This data set lists the minimum optical phonon frequency, maximum zone-centre phonon frequency without LO shift and density of 9 crystals of space group I-42d, all calculated with PBEsol in the unnamed code.

```
crystal	min. optical phonon at Γ (cm⁻¹)	max. phonon at Γ, no LO shift (cm⁻¹)	density (g/cm³)
Cd2SeS	45	276.6	5.3
InAuS2	-27	305.0	6.6
LiAlTe2	46	336.4	4.1
MgSnP2	80	359.1	3.4
GePbP2	46	372.9	6.2
LiAlSe2	72	375.2	3.5
LiAlS2	126	435.9	2.1
ZnBeS2	112	568.6	3.5
NaPN2	149	1082.3	3.1
```

As a general tendency, the minimum optical phonon frequency is higher where the maximum zone-centre phonon frequency without LO shift is higher. InAuS2 and Cd2SeS go against this tendency. The maximum zone-centre phonon frequency without LO shift of InAuS2 (305.0 cm⁻¹) is higher than that of Cd2SeS (276.6 cm⁻¹), yet its minimum optical phonon frequency (-27 cm⁻¹) is lower than the minimum optical phonon frequency of Cd2SeS (45 cm⁻¹). The highest maximum zone-centre phonon frequency without LO shift in the table belongs to NaPN2, at 1082.3 cm⁻¹. The lowest belongs to Cd2SeS, at 276.6 cm⁻¹. Some entries in the phonon frequency column are negative. These stand for imaginary frequencies, and they show that the structure, as given, is not stable.